Calculations with r2SCAN in the unnamed code gave the volume per atom, electron–phonon coupling constant, electron mean free path at 300 K and basal-plane phonon-limited resistivity at 300 K of 6 crystals that contain nickel. The table below shows the results.

| crystal | volume per atom (Å³) | electron–phonon coupling λ | electron mean free path at 300 K (nm) | basal-plane phonon-limited resistivity at 300 K (μΩ cm) |
|---|---|---|---|---|
| NiCu3 (I4/mmm) | 11.13 | 0.083 | 36.67 | 2.51 |
| NiAuSnSb (P3m1) | 19.90 | 0.368 | 9.95 | 10.86 |
| TaAl3Ni2 (P4/mmm) | 13.29 | 0.292 | 12.38 | 13.34 |
| Ni3Ge (P6_3/mmc) | 11.03 | 0.208 | 9.92 | 22.56 |
| ZrNiGe2 (P4/nmm) | 16.16 | 0.365 | 5.69 | 23.55 |
| Nb2Al3Ni (P6_3/mmc) | 14.78 | 0.134 | 15.56 | 34.48 |

Crystals with a larger electron–phonon coupling constant mostly have a larger volume per atom as well. TaAl3Ni2 goes against this tendency when set beside Nb2Al3Ni. Its electron–phonon coupling constant is larger (0.292 against 0.134). Its volume per atom is smaller (13.29 Å³ against 14.78 Å³). Of the crystals in the table, NiAuSnSb has the largest volume per atom, at 19.90 Å³. Ni3Ge has the smallest, at 11.03 Å³.